**Density and mean nearest-neighbour distance of crystals with the rock-salt structure**

Values of density and mean nearest-neighbour distance for 8 crystals with the rock-salt structure. They were calculated in VASP 6.6.1 with r2SCAN.

\begin{tabular}{lrr}
\hline
crystal & density (g/cm³) & mean nearest-neighbour distance (Å) \\
\hline
ThSe & 9.84 & 2.97 \\
ThAs & 9.38 & 3.01 \\
AgF & 7.08 & 2.46 \\
CdTe & 7.08 & 3.04 \\
NdSb & 6.68 & 3.21 \\
SnS & 5.12 & 2.90 \\
SiGe & 4.75 & 2.60 \\
CsH & 3.42 & 3.19 \\
\hline
\end{tabular}

There is no clear link between density and mean nearest-neighbour distance here. Density ranges from 3.42 g/cm³ for CsH to 9.84 g/cm³ for ThSe.